Here we compare 14 films that contain arsenic by their electron affinity, minimum direct gap and surface energy. Every value comes from a PBEsol calculation in GPAW 26.7.0.

```
crystal           crystal structure    film  electron affinity (eV)  minimum direct gap (eV)  surface energy (J/m²)
BAs(110)                zinc blende   6.8 Å                    4.90                      1.6                  1.683
Al4GaAs5(100)                   I-4  18.0 Å                    4.35                      0.7                  1.282
AlGaInAs3(110)               C222_1  11.0 Å                    4.24                      0.4                  1.132
Co2SbAsSe2(001)                P2_1  11.6 Å                    4.63                      0.2                  1.086
Al5As2P3(100)                  Imm2   7.9 Å                    4.39                      1.3                  0.905
AlGa4As5(100)                  Imm2   8.1 Å                    4.08                      1.0                  0.716
Ga3SbAs2(010)                  Imm2  12.4 Å                    4.06                      0.7                  0.684
Al4Sb2AsP(010)                   Cm   4.1 Å                    3.82                      1.8                  0.592
Ga3Sb2As(100)                 I-4m2  10.6 Å                    4.14                      0.4                  0.589
In6SbAs5(010)                    Cm   6.5 Å                    4.57                      0.5                  0.581
Al2In3As5(100)                 Imm2   4.2 Å                    3.75                      1.6                  0.539
AlGa2In2As5(010)                 Cm   4.1 Å                    3.74                      1.6                  0.537
Al2In2BAs5(010)                  Cm   4.0 Å                    3.87                      1.6                  0.528
Al2BiAs(11-20)                 P3m1   8.5 Å                    3.80                      1.1                  0.424
```

No crystal here has a surface energy above that of BAs(110), 1.683 J/m², and none falls below that of Al2BiAs(11-20), 0.424 J/m². Crystals with a larger electron affinity mostly have a higher surface energy as well. With an electron affinity of 4.57 eV, In6SbAs5(010) outranks AlGa4As5(100) at 4.08 eV. Its surface energy, however, comes out lower: 0.581 J/m² for In6SbAs5(010) against 0.716 J/m² for AlGa4As5(100).